Computed minimum direct gaps for a set of crystals that contain bismuth

For 9 crystals that contain bismuth I computed the minimum direct gaps with PBE+D3(BJ) in Quantum ESPRESSO. The table gives the results. I list the mean atomic mass for reference. It comes from the formula, not from the calculations.

| crystal | mean atomic mass (u) | minimum direct gap (eV) |
|---|---|---|
| Bi3Te2Se (P3m1) | 160 | 0.21 |
| BiSbTeSe2 (P2/m) | 123 | 0.31 |
| BiSbTeSe2 (R-3m) | 123 | 0.31 |
| Bi2S3 (Pnma) | 103 | 1.29 |
| Bi2O3 (Pccn) | 93 | 2.27 |
| InBi2SbS6 (Cm) | 85 | 0.90 |
| SrBi2O4 (C2/m) | 81 | 2.57 |
| GaBiCS (R3m) | 81 | 1.56 |
| KBiO2 (P4mm) | 70 | 1.14 |

Of all entries, SrBi2O4 shows the largest minimum direct gap, at 2.57 eV, while the smallest minimum direct gap belongs to Bi3Te2Se, at 0.21 eV. Broadly, the mean atomic mass falls as the minimum direct gap rises across the table, though not in every case.

One exception is Bi2O3: its minimum direct gap is larger than that of KBiO2 (2.27 eV against 1.14 eV), yet its mean atomic mass is higher (93 u against 70 u). Averaged over the 3 crystals that contain selenium, the minimum direct gap is 0.28 eV, against 1.62 eV for the rest.